Films that contain zirconium: mean nearest-neighbour distance and surface energy

The table below lists the mean nearest-neighbour distance and surface energy of 17 films that contain zirconium, calculated with MACE-MPA-0 in MACE.

```
crystal          crystal structure    film  mean nearest-neighbour distance (Å)  surface energy (J/m²)
ZrSiC2(10-10)               P6_3mc   5.9 Å                               1.9290                  1.136
ZrO2(100)                 P4_2/mnm   9.7 Å                               2.0313                  0.995
Li2ZrO3(010)                  C2/c  13.6 Å                               2.0370                  2.083
Zr2HfN3(100)                P2_1/m   5.6 Å                               2.1090                  2.349
Zr3MoN4(11-20)               P-6m2   6.2 Å                               2.1384                  1.800
ZrHfNbN3(11-20)               P3m1   4.8 Å                               2.1674                  2.376
Zr2CN(11-20)                  R-3m   9.8 Å                               2.2107                  2.815
ZrN(001)                 rock salt  15.9 Å                               2.2614                  1.401
Zr6CN5(010)                   Cmmm   6.9 Å                               2.2719                  1.480
ZrCo6Si6(10-11)             P6/mmm  11.0 Å                               2.3503                  2.052
ZrTaIr2Si2(100)             Pmn2_1   5.8 Å                               2.4841                  2.543
ZrNi(001)                     Cmcm   6.1 Å                               2.5963                  1.752
CaZrSi2(010)                  Amm2   8.2 Å                               2.6346                  1.352
Zr4CoAu(100)                  I422  13.3 Å                               2.6919                  1.561
ZrRu(110)                CsCl type  13.7 Å                               2.7910                  1.856
Zr2Ga(101)                  I4/mcm   6.3 Å                               2.7920                  1.612
LuZrHf2(11-20)               P-6m2   4.8 Å                               3.0164                  1.452
```

Within this set, the surface energy shows no evident dependence on the mean nearest-neighbour distance.